## Longitudinal speed of sound, elastic constant C11, Poisson's ratio and shear modulus for crystals of two elements, as calculated

For 21 crystals of two elements, the table gives the longitudinal speed of sound, elastic constant C11, Poisson's ratio and shear modulus. These are calculated values, obtained with GFN1-xTB in tblite 0.8.0.

| crystal | structure | longitudinal speed of sound (km/s) | C11 (GPa) | Poisson's ratio | shear modulus (GPa) |
|---|---|---|---|---|---|
| BP | zinc blende | 10.88 | 304.5 | 0.18 | 135 |
| BeSe | zinc blende | 6.48 | 153.0 | 0.19 | 69 |
| BP | R-3m | 10.73 | 325.6 | 0.19 | 125 |
| GeC3 | P-4m2 | 10.34 | 553.6 | 0.22 | 201 |
| GeC | zinc blende | 7.32 | 265.8 | 0.22 | 109 |
| AlP | wurtzite | 7.26 | 121.7 | 0.27 | 37 |
| BAs | rock salt | 6.61 | 297.6 | 0.28 | 82 |
| Nb5S4 | I4/m | 4.10 | 95.1 | 0.29 | 32 |
| Si7Sn | P-4m2 | 6.84 | 140.1 | 0.29 | 39 |
| AlP | R-3m | 6.54 | 83.2 | 0.30 | 26 |
| AlAs | zinc blende | 5.15 | 89.2 | 0.32 | 28 |
| SiGe | rock salt | 6.04 | 186.4 | 0.33 | 42 |
| CoSi | P2_13 | 6.84 | 316.8 | 0.33 | 74 |
| Ge7Sn5 | R3 | 4.17 | 93.9 | 0.34 | 23 |
| CuI | zinc blende | 3.77 | 66.5 | 0.36 | 17 |
| Ge3C | R3m | 5.07 | 117.7 | 0.36 | 29 |
| SiSn2 | P3m1 | 4.13 | 88.3 | 0.36 | 18 |
| SiSn5 | P-3m1 | 3.82 | 82.7 | 0.38 | 16 |
| GeSn | P-3m1 | 3.59 | 65.0 | 0.39 | 13 |
| Ge5Sn7 | P3m1 | 3.65 | 66.5 | 0.39 | 13 |
| TiC | zinc blende | 7.58 | 235.6 | 0.39 | 41 |

If we take the 3 crystals that contain boron, their Poisson's ratio averages 0.22. For the rest of the table the average is 0.32. On the whole, the shear modulus is lower where the Poisson's ratio is higher, although this is a tendency and not a strict rule. TiC and AlP (R-3m) go against the tendency. Although the Poisson's ratio of TiC is higher (0.39 versus 0.30), its shear modulus is higher than that of AlP (R-3m) (41 GPa versus 26 GPa).